## Work function and density of states near the Fermi level for films with (11-20) faces

The table below covers 14 films with (11-20) faces. For each one it gives the work function and density of states near the Fermi level as I computed them with r2SCAN+rVV10 in VASP. The crystal structures come from a prior PBEsol relaxation.

| crystal | crystal structure | film | work function (eV) | DOS within 0.2 eV of the Fermi level (states/eV per atom) |
|---|---|---|---|---|
| CoNi(11-20) | R-3m | 4.9 Å | 4.54 | 1.04 |
| Zr2InC(11-20) | P6_3/mmc | 6.7 Å | 3.30 | 0.71 |
| FeNi(11-20) | WC type | 8.6 Å | 4.29 | 0.61 |
| WMoN2(11-20) | P-6m2 | 4.3 Å | 4.36 | 0.60 |
| VWCN(11-20) | R3m | 7.5 Å | 4.26 | 0.58 |
| Ca2N(11-20) | R-3m | 5.3 Å | 2.44 | 0.57 |
| Al2NiAg(11-20) | R-3m | 5.6 Å | 4.35 | 0.53 |
| AlAgAu(11-20) | R3m | 4.4 Å | 4.72 | 0.49 |
| ZrTi2WC4(11-20) | R-3m | 4.7 Å | 4.00 | 0.47 |
| ZrWN2(11-20) | P-6m2 | 3.6 Å | 3.02 | 0.46 |
| CaSi2(11-20) | R-3m | 3.9 Å | 3.68 | 0.44 |
| NiTeSe(11-20) | P3m1 | 9.2 Å | 4.90 | 0.44 |
| TaSnS2(11-20) | P6_3/mmc | 8.2 Å | 4.17 | 0.34 |
| CrB2(11-20) | P6/mmm | 5.9 Å | 5.57 | 0.29 |

Of all the entries, CrB2(11-20) comes out with the largest work function (5.57 eV), while the smallest work function belongs to Ca2N(11-20) (2.44 eV). The density of states near the Fermi level tells you little about the work function in this table. I don't see a consistent pattern. VWCN(11-20) and Ca2N(11-20) have nearly the same density of states near the Fermi level (0.58 states/eV per atom and 0.57 states/eV per atom), but their work function differs clearly: 4.26 eV against 2.44 eV.